## Films that contain carbon: computed electron affinity and minimum direct gap

Calculations with PBE, carried out in GPAW, give the electron affinity and minimum direct gap of the 7 films that contain carbon listed below. All calculations start from structures relaxed earlier with PBEsol.

<table>
<tr><th>crystal</th><th>crystal structure</th><th>film</th><th>electron affinity (eV)</th><th>minimum direct gap (eV)</th></tr>
<tr><td>Si5Ge4C(100)</td><td>Imm2</td><td>3.7 Å</td><td>4.26</td><td>1.0</td></tr>
<tr><td>TiSiC2(11-20)</td><td>P3m1</td><td>6.5 Å</td><td>3.41</td><td>0.8</td></tr>
<tr><td>Al6SeC3S2(10-10)</td><td>–</td><td>10 Å, Al at the surface</td><td>3.15</td><td>1.6</td></tr>
<tr><td>SnC(110)</td><td>zinc blende</td><td>3.6 Å, H-capped</td><td>1.69</td><td>3.5</td></tr>
<tr><td>SiC(10-10)</td><td>wurtzite</td><td>10.7 Å, H-capped</td><td>2.01</td><td>3.1</td></tr>
<tr><td>LiC(010)</td><td>Immm</td><td>9.6 Å</td><td>2.91</td><td>3.1</td></tr>
<tr><td>Si5C(100)</td><td>I-4m2</td><td>7.1 Å, H-capped</td><td>3.81</td><td>0.2</td></tr>
</table>

With 3.5 eV, SnC(110) shows the largest minimum direct gap of the set, whereas Si5C(100), at 0.2 eV, shows the smallest minimum direct gap. A tendency can be seen for the electron affinity to be smaller in crystals whose minimum direct gap is larger. Compared with TiSiC2(11-20), Si5Ge4C(100) has the larger minimum direct gap (1.0 eV against 0.8 eV). Even so, its electron affinity is larger: 4.26 eV against 3.41 eV. Taken on their own, the 4 crystals that contain silicon give a mean minimum direct gap of 1.3 eV, against 2.7 eV for the rest.